Band gaps of crystals of space group I4_1/amd

The table holds band gaps for 12 crystals of space group I4_1/amd. The values come from r2SCAN calculations run in GPAW 26.7.0. The geometries come from a prior relaxation with PBEsol. No calculation lies behind the mean atomic mass. The formula fixes it.

\begin{tabular}{lrr}
\hline
crystal & band gap (eV) & mean atomic mass (u) \\
\hline
HfSiO4 & 6.050 & 45.10 \\
YVO4 & 3.349 & 33.97 \\
Ge & 0.000 & 72.63 \\
Si2Sn & 0.229 & 58.29 \\
SnSiO4 & 3.088 & 35.13 \\
CaWO4 & 4.780 & 47.99 \\
CaCrO4 & 2.530 & 26.01 \\
HfO2 & 5.029 & 70.16 \\
GeO2 & 2.994 & 34.88 \\
MgCr2O4 & 2.570 & 27.47 \\
CaMoO4 & 4.099 & 33.34 \\
NbS2 & 0.000 & 52.34 \\
\hline
\end{tabular}

Knowing the band gap of a crystal in this table says little about its mean atomic mass. Down the group, band gap rises at each step: CaCrO4 2.530 eV, CaMoO4 4.099 eV, CaWO4 4.780 eV. For the 9 crystals that contain oxygen, the mean band gap is 3.832 eV, against 0.076 eV for the others.